For 6 crystals with the hcp structure, c-axis product of resistivity and mean free path and Drude plasma energy were calculated with LDA in SIESTA 5.4.2 and are tabulated below. The underlying crystal structures were obtained by relaxation with PBEsol.

```
crystal	c-axis product of resistivity and mean free path (×10⁻¹⁶ Ω m²)	Drude plasma energy (eV)
Ru	3.748	9.0
Os	4.290	8.7
Zn	7.224	8.5
Li	9.416	6.5
Zr	9.433	4.2
Na	13.860	6.2
```

Among these crystals, Na shows the largest c-axis product of resistivity and mean free path and Ru the smallest, with 13.860 ×10⁻¹⁶ Ω m² and 3.748 ×10⁻¹⁶ Ω m². Where the Drude plasma energy is higher, the c-axis product of resistivity and mean free path is usually smaller. Na and Zr run against this trend. The Drude plasma energy of Na is higher (6.2 eV against 4.2 eV), but its c-axis product of resistivity and mean free path is larger (13.860 ×10⁻¹⁶ Ω m² against 9.433 ×10⁻¹⁶ Ω m²).